The table below lists the elastic constant C44 and bulk modulus of 10 crystals that contain germanium, all calculated with PBEsol in the unnamed code.

```
crystal              C44 (GPa)  bulk modulus (GPa)
Ge2Sn (P3m1)              29.8                  56
Ge11Pb (P3m1)             30.2                  61
Si3Ge (P3m1)              45.9                  88
CuAgGe2 (P-3m1)           34.0                  94
TaSiGe2 (R-3m)           121.2                 115
TiTaGe2 (R-3m)           105.4                 140
MgZnGeSnO6 (R3)           44.0                 156
Ti3Ta3SiGe2 (P-62m)      116.4                 186
BeGeN2 (I-42d)           196.0                 202
MnCo2Ge (Heusler)        144.3                 226
```

Across the table, the elastic constant C44 ranges from 29.8 GPa for Ge2Sn to 196.0 GPa for BeGeN2. There is a general tendency for the bulk modulus to be higher where the elastic constant C44 is higher. This does not hold for TaSiGe2 compared with MgZnGeSnO6. With a higher elastic constant C44, 121.2 GPa versus 44.0 GPa, TaSiGe2 nonetheless has a lower bulk modulus, 115 GPa versus 156 GPa.